Comparison of crystals of space group C2 that contain chlorine by calculated formation energy, volume per atom and lattice parameter c

Listed below are the formation energy, volume per atom and lattice parameter c of 11 crystals of space group C2 that contain chlorine, as calculated with PBE+D3(BJ) in VASP.

| crystal | formation energy (eV/atom) | volume per atom (Å³) | c (Å) |
|---|---|---|---|
| LuYCl6 | -2.41 | 29.119 | 6.35 |
| NiIrCl6 | -0.62 | 21.587 | 5.93 |
| NiRuCl6 | -0.66 | 21.702 | 5.96 |
| TiBr3Cl | -1.46 | 28.123 | 6.15 |
| SiPbCl6 | -1.16 | 28.033 | 6.09 |
| Zn2GeP2Cl2 | -0.29 | 22.244 | 5.35 |
| AlGaCl6 | -1.42 | 22.817 | 6.18 |
| NiOsCl6 | -0.59 | 22.083 | 5.99 |
| Nb2BiSbCl16 | -1.21 | 28.695 | 7.35 |
| TiBr2Cl2 | -1.52 | 27.047 | 6.09 |
| NiRhCl6 | -0.67 | 21.236 | 5.91 |

In most cases, the volume per atom is larger where the lattice parameter c is larger. Counter to the trend, NiIrCl6 shows a volume per atom of 21.587 Å³, which is smaller than the 22.244 Å³ found for Zn2GeP2Cl2, even though NiIrCl6 has the larger lattice parameter c (5.93 Å against 5.35 Å). Likewise, the lattice parameter c of AlGaCl6 is larger than that of SiPbCl6 (6.18 Å compared with 6.09 Å), whereas its volume per atom is smaller (22.817 Å³ against 28.033 Å³). Values of the lattice parameter c range from 5.35 Å for Zn2GeP2Cl2 to 7.35 Å for Nb2BiSbCl16.